Band gap, density and mean nearest-neighbour distance across crystals that contain potassium

The table lists band gap, density and mean nearest-neighbour distance for 9 crystals that contain potassium, calculated with PBE in VASP 6.6.1.

```
crystal	band gap (eV)	density (g/cm³)	mean nearest-neighbour distance (Å)
KCuCl2 (P4/mmm)	0.18	2.93	2.8887
K2Li3GaO4 (P2_1/c)	3.45	3.02	2.0778
RbK3Te4Se (R3m)	0.96	3.33	3.0921
K2HgO2 (I4/mmm)	2.09	4.57	2.2726
KGdIr2S6 (P4/mmm)	0.00	6.27	2.5181
K2TaBiO6 (Fm-3m)	0.28	6.67	2.1950
K3W4O12 (Im-3m)	0.00	7.15	2.0918
KHg4As3 (P4/mmm)	0.00	8.18	2.8853
KFe2Hg9 (P6/mmm)	0.00	10.54	2.9151
```

- In most pairs of crystals, the one with the larger band gap has the lower density.
- Compare K2HgO2 and KCuCl2: band gap is 2.09 eV and 0.18 eV, density is 4.57 g/cm³ and 2.93 g/cm³. So K2HgO2 has the larger band gap but the higher density.
- Averaged over the 4 crystals that contain oxygen, band gap is 1.46 eV. Over the remaining crystals it is 0.23 eV.

Whether all of these crystals can be made is not settled by calculations of this kind. Some are known only on paper.